### Computed density of states near the Fermi level and longitudinal speed of sound for crystals of four elements

Here we collect the density of states near the Fermi level and longitudinal speed of sound of 9 crystals of four elements. Every value was calculated with LDA, using CP2K.

```
crystal      structure  DOS within 0.2 eV of the Fermi level (states/eV per atom)  longitudinal speed of sound (km/s)
Ca6SnBiN2        Fm-3m                                                      0.440                                5.25
Al2InBiAs2        P3m1                                                      0.157                                3.95
Si2Ge2SnC         Imm2                                                      0.203                                6.22
Al2GaBiAs2        P3m1                                                      0.038                                4.49
AlBAsN            P3m1                                                      0.119                                8.29
HgGeTeSe        P4/mmm                                                      0.323                                3.59
CdCoSb2S2           Pm                                                      0.275                                4.57
SnSb2Te2Se2       R-3m                                                      0.258                                3.64
SiGePbC           P3m1                                                      0.080                                4.91
```

Looking down the longitudinal speed of sound column, the largest value belongs to AlBAsN (8.29 km/s) and the smallest to HgGeTeSe (3.59 km/s). Sorting by density of states near the Fermi level leaves the longitudinal speed of sound scattered without a clear pattern.